Table of calculated net spin moments per atom for crystals that contain thallium

The table below lists the net spin moments per atom of 13 crystals that contain thallium, calculated with r2SCAN in VASP. The mean atomic mass listed in the table is not a result of the calculations but follows directly from the chemical formula.

```
crystal,mean atomic mass (u),net moment per atom (μB)
Cr2TlBiO6 (Pmm2),61.3,0.400
La3V3Tl2C2 (P-4m2),100.2,0.617
TlNiF3 (cubic perovskite),64.0,0.000
VTlAgF6 (F-43m),53.0,0.111
TlCoF3 (P4/mmm),64.1,0.000
TlNiO3 (R3c),62.2,0.200
TlFeO3 (R-3c),61.6,0.999
Tl2MoCl6 (Fm-3m),79.7,0.222
TlFeAg2S4 (I-4),75.5,0.610
Cs2TlMoF6 (Fm-3m),68.0,0.300
Cr3TlB4 (Pmmm),50.5,0.846
Tl3Fe (P4_2/mnm),167.2,0.657
MnTl4SnF12 (R-3m),67.7,0.167
```

- No clear relation between the mean atomic mass and the net spin moment per atom can be seen in this table.
- For Cr2TlBiO6 and TlFeO3, the mean atomic mass values of 61.3 u and 61.6 u are nearly equal, whereas the net spin moment per atom values of 0.400 μB and 0.999 μB are not.
- The mean net spin moment per atom is 0.755 μB for the 3 crystals that contain iron and 0.286 μB for all other crystals in the table.

It should be borne in mind that these calculations do not show whether every crystal listed can be made. Some are known only as hypothetical structures.